This table covers 14 films with (100) faces. For each, the band gap, ionisation energy and electron affinity were computed with LDA. SIESTA 5.4.2 was used. A separate method, r2SCAN, was used earlier to relax the structures.

| crystal | crystal structure | film | band gap (eV) | ionisation energy (eV) | electron affinity (eV) |
|---|---|---|---|---|---|
| Ga3Sb2P(100) | Imm2 | 6.2 Å | 0.16 | 4.979 | 4.8 |
| IrSnSe(100) | P2_1/c | 11.8 Å | 0.18 | 4.352 | 4.2 |
| Sr4MgZnN4(100) | Cmmm | 10.8 Å | 0.20 | 2.722 | 2.5 |
| CuAsS(100) | Pnma | 5.6 Å | 0.38 | 4.819 | 4.4 |
| Pb4TeSeS2(100) | C2/m | 7.0 Å | 0.42 | 5.297 | 4.9 |
| Al2GaInN4(100) | I-4 | 11.3 Å | 0.48 | 5.060 | 4.6 |
| CsAg3S2(100) | C2/m | 14.6 Å | 0.50 | 4.199 | 3.7 |
| NaSbO3(100) | Pnma | 11.0 Å | 0.81 | 6.211 | 5.4 |
| Ba2Sr2P2O(100) | I4/mmm | 4.8 Å | 1.45 | 1.776 | 0.3 |
| Cd5Se2S3(100) | I-4m2 | 8.4 Å | 1.52 | 6.046 | 4.5 |
| Ga2O3(100) | C2/m | 11.9 Å | 2.08 | 7.299 | 5.2 |
| Sr2HfSnO6(100) | I4/m | 8.5 Å | 2.42 | 6.056 | 3.6 |
| TaAlO4(100) | C2/m | 11.6 Å | 3.79 | 7.840 | 4.0 |
| SiO2(100) | rutile | 4.2 Å | 4.68 | 9.122 | 4.4 |

- The band gap ranges from 0.16 eV for Ga3Sb2P(100) to 4.68 eV for SiO2(100).
- The band gap and the ionisation energy tend to rise together. A larger band gap is mostly found with a higher ionisation energy.
- Ba2Sr2P2O(100) is an exception. Its band gap is larger than that of Ga3Sb2P(100) (1.45 eV against 0.16 eV). Yet its ionisation energy, 1.776 eV, is lower than that of Ga3Sb2P(100), 4.979 eV.
- Averaged over the 6 crystals that contain oxygen, the band gap is 2.54 eV. Averaged over the others, it is 0.48 eV.